**Calculated minimum optical phonon frequency and maximum zone-centre phonon frequency without LO shift of crystals of space group P4/mmm**

For 15 crystals of space group P4/mmm, the minimum optical phonon frequency and maximum zone-centre phonon frequency without LO shift below were calculated with SevenNet-l3i5 in SevenNet.

| crystal | min. optical phonon at Γ (cm⁻¹) | max. phonon at Γ, no LO shift (cm⁻¹) |
|---|---|---|
| La2AlBiO6 | -287.5 | 755.83 |
| La2ZnSiO6 | -273.0 | 869.79 |
| TiPb3O6 | -257.6 | 680.55 |
| Sr2NbAsO6 | -235.5 | 601.48 |
| SrCaPb2O6 | -220.7 | 627.53 |
| CaRuTeO2 | -179.5 | 423.47 |
| ScTaPb2O6 | -150.1 | 728.33 |
| Ba2LaAg3O6 | -100.7 | 614.41 |
| Sr2HfPbO6 | -77.2 | 716.56 |
| Sr2TiTaSe6 | -68.5 | 244.54 |
| Sr3Zr2NbO9 | -63.9 | 681.28 |
| FePd6Pt | -44.0 | 198.53 |
| NbV3 | 118.4 | 232.41 |
| NbAlCo2 | 119.9 | 297.53 |
| Al2CoRu | 136.1 | 347.39 |

Where the minimum optical phonon frequency is higher, the maximum zone-centre phonon frequency without LO shift tends to be lower. Sr2HfPbO6 and Sr2NbAsO6 go against it. Although the minimum optical phonon frequency of Sr2HfPbO6 (-77.2 cm⁻¹) is higher than that of Sr2NbAsO6 (-235.5 cm⁻¹), its maximum zone-centre phonon frequency without LO shift (716.56 cm⁻¹) is higher than the 601.48 cm⁻¹ of Sr2NbAsO6. At 869.79 cm⁻¹, the maximum zone-centre phonon frequency without LO shift of La2ZnSiO6 is the highest. At 198.53 cm⁻¹, that of FePd6Pt is the lowest.

The table lists imaginary phonon frequencies as negative numbers. A structure with an imaginary frequency is not stable in this form.